The table below gives the surface energy and band gap for 12 films with (11-20) faces, all of them calculated with PBE in Quantum ESPRESSO.

```
crystal,crystal structure,film,surface energy (J/m²),band gap (eV)
Nb3VN4(11-20),P-6m2,7.3 Å,2.753,0.00
Sc3InN4(11-20),R-3m,4.9 Å,2.511,0.00
ScGaN2(11-20),P3m1,10.2 Å,1.272,1.87
LiTaO3(11-20),R3c,10.4 Å,1.131,3.49
SiPbC2(11-20),P6_3mc,5.1 Å,0.784,0.28
NaCuAs(11-20),P6_3/mmc,6.1 Å,0.768,0.00
Zn3CdO4(11-20),P3m1,5.0 Å,0.761,1.30
SrAuBi(11-20),P6_3/mmc,7.3 Å,0.553,0.00
Ga3AsP2(11-20),P3m1,3.9 Å,0.507,1.82
LiCrSeS(11-20),R3m,3.6 Å,0.486,0.00
Mg4CdS5(11-20),R3m,4.1 Å,0.437,3.14
NaSbSeS(11-20),R3m,6.1 Å,0.397,0.73
```

Across this set, the surface energy does not follow the band gap in any clear way.